**The net spin moment per atom and degree of spin polarisation near the Fermi level of crystals that contain cobalt**

For 6 crystals that contain cobalt, the table gives the net spin moment per atom and degree of spin polarisation near the Fermi level as calculated with r2SCAN+rVV10. The calculations were run in the unnamed code. The calculations start from structures that were relaxed earlier with r2SCAN. The mean atomic mass in the table is not a result of the calculations. It follows directly from the chemical formula.

```
crystal,structure,mean atomic mass (u),net moment per atom (μB),degree of spin polarisation (%)
CoW7,C2/m,168.2,0.28,5.3
ZrCoF6,Fm-3m,33.0,0.38,100.0
NbCoCu,Imma,71.8,0.74,0.9
AlCo2,P-3m1,48.3,0.96,33.5
Co3Ni3Ru,R3m,64.8,1.21,54.7
FeCo4Ni4,I4/mmm,58.5,1.43,72.0
```

The degree of spin polarisation near the Fermi level mostly runs against the mean atomic mass, so that a higher mean atomic mass tends to come with a lower degree of spin polarisation near the Fermi level. One exception is CoW7 compared with NbCoCu: its mean atomic mass is higher, 168.2 u against 71.8 u, but its degree of spin polarisation near the Fermi level of 5.3 % is higher than the 0.9 % of NbCoCu. The degree of spin polarisation near the Fermi level ranges from 0.9 % for NbCoCu to 100.0 % for ZrCoF6.